# Computed mean nearest-neighbour distance, work function and surface energy for a set of films with (11-20) faces

The table below collects the mean nearest-neighbour distance, work function and surface energy of 11 films with (11-20) faces, all of which were calculated with PBEsol in VASP.

```
crystal	crystal structure	film	mean nearest-neighbour distance (Å)	work function (eV)	surface energy (J/m²)
MnTe(11-20)	wurtzite	8.9 Å	2.6643	4.651	0.354
In2SbP(11-20)	R-3m	3.9 Å	2.6104	4.647	0.504
NiBi(11-20)	NiAs type	4.1 Å	2.5531	3.894	0.712
Al3NiCu(11-20)	P-3m1	4.1 Å	2.4267	4.637	1.565
Al2Ni(11-20)	P-3m1	8.3 Å	2.3963	4.375	1.580
AuPd(11-20)	WC type	5.6 Å	2.6840	5.260	1.614
AuPt(11-20)	R-3m	7.0 Å	2.6918	5.096	1.797
AlNi(11-20)	R-3m	5.4 Å	2.4047	4.352	1.894
PdPt(11-20)	R-3m	9.6 Å	2.6687	5.122	2.191
LiCoO2(11-20)	R-3m	8.4 Å	1.8956	4.368	2.340
TaNbCN(11-20)	R-3m	7.8 Å	2.1016	3.974	3.027
```

The largest mean nearest-neighbour distance in the table is found for AuPt(11-20), namely 2.6918 Å, and the smallest for LiCoO2(11-20), namely 1.8956 Å. In most cases, a crystal whose work function is larger than that of another also has the larger mean nearest-neighbour distance of the two, though some pairs depart from this pattern.

An exception can be seen in Al2Ni(11-20) compared with NiBi(11-20), since Al2Ni(11-20) has a larger work function (4.375 eV as opposed to 3.894 eV) but a smaller mean nearest-neighbour distance (2.3963 Å as opposed to 2.5531 Å). Although the work function of Al2Ni(11-20) (4.375 eV) is almost identical to that of LiCoO2(11-20) (4.368 eV), the two differ markedly in mean nearest-neighbour distance, with 2.3963 Å against 1.8956 Å.